## Calculated band gaps of crystals that contain oxygen

The following table summarizes the band gaps of 16 crystals that contain oxygen, as calculated with VASP 6.6.1 at the r2SCAN level. The structures used here were obtained from a preceding relaxation with PBEsol. No calculation is involved in the mean atomic mass, which is fixed by the formula of each compound.

| crystal | mean atomic mass (u) | band gap (eV) |
|---|---|---|
| Li2MgGeO4 (C2/m) | 21.85 | 4.261 |
| Mg3CdO4 (P-43m) | 31.17 | 2.633 |
| SiPbC2O8 (P3m1) | 32.27 | 0.000 |
| MnAlIn2O6 (P-6m2) | 40.76 | 0.000 |
| MoTe2O9 (Cmmm) | 41.26 | 0.776 |
| Ga3InCu4O8 (P-3m1) | 44.14 | 0.907 |
| WMoTeO9 (P3m1) | 45.95 | 1.661 |
| La2TiFeO6 (P4/mmm) | 47.75 | 0.000 |
| Sr2NbSnO6 (I4/m) | 48.29 | 0.000 |
| WTeO6 (P2_1/c) | 50.93 | 2.288 |
| LaScTiBiO6 (Pm) | 53.67 | 0.000 |
| Ba4ZrHfTi2O12 (I4/mmm) | 55.34 | 2.707 |
| CuWO3 (cubic perovskite) | 59.08 | 0.000 |
| NbSn2BiO6 (P4/mmm) | 63.53 | 0.000 |
| AlAuO2 (R-3m) | 63.99 | 1.002 |
| Y2AgAuO4 (P-6m2) | 68.33 | 2.821 |

The band gap does not vary in any systematic way with the mean atomic mass for these crystals.